**A look at point defects in crystals that contain nickel through their distance to the site's neighbours and change in volume per atom**

Here are 6 point defects in crystals that contain nickel, each with its distance to the site's neighbours and change in volume per atom as calculated by MACE-MPA-0+D3(BJ). The calculations were run in MACE 0.3.16.

\begin{tabular}{lrrrr}
\hline
crystal & crystal structure & defect & mean distance to neighbours (Å) & change in volume (\%) \\
\hline
NiSnF6 & R-3 & In-doped, cell of 32 atoms & 2.09 & -0.59 \\
Rb2NiTe2 & Immm & P-doped, cell of 35 atoms & 2.22 & -1.36 \\
TiNiSn & I-4m2 & Ir-doped, +0.75\% biaxial strain in the (001) plane, cell of 24 atoms & 2.65 & 1.09 \\
ZrNiSn & half-Heusler & 12.5\% Cu & 2.66 & 0.26 \\
NiBr2 & R-3m & 8.33\% In & 2.69 & 2.31 \\
Y2NiPdBi2 & R3m & Au-doped, cell of 24 atoms & 2.92 & 2.13 \\
\hline
\end{tabular}

Crystals with a larger distance to the site's neighbours tend to have a larger change in volume per atom as well. Compare P-doped Rb2NiTe2 and In-doped NiSnF6: the distance to the site's neighbours is larger for P-doped Rb2NiTe2 (2.22 Å, against 2.09 Å), while the change in volume per atom is smaller (-1.36 %, against -0.59 %). The distance to the site's neighbours ranges from 2.09 Å for In-doped NiSnF6 up to 2.92 Å for Au-doped Y2NiPdBi2. ZrNiSn with 12.5% Cu and NiBr2 with 8.33% In are a near match in distance to the site's neighbours (2.66 Å and 2.69 Å) but not in change in volume per atom, which is 0.26 % for ZrNiSn with 12.5% Cu and 2.31 % for NiBr2 with 8.33% In.